**Crystals of space group P3m1: Fermi velocity and density**

The Fermi velocity and density given here for 7 crystals of space group P3m1 are calculated values, obtained with r2SCAN in GPAW.

```
crystal   mean Fermi velocity (×10⁵ m/s)  density (g/cm³)
ZrWC                                2.19           11.051
RuPbAsP                             5.07            7.095
ZrHfCN                              5.55            9.951
NbWMo                               8.00           12.556
InAuPdSn                            8.27           10.487
AuPdSnBi                            9.50           11.413
InAg                                9.98            8.794
```

With 12.556 g/cm³, the density of NbWMo is the highest in the table. That of RuPbAsP, 7.095 g/cm³, is the lowest. Within this set, the density gives no clear indication of the Fermi velocity. It cannot be concluded from these calculations that all of the crystals can be made. Some exist only on paper.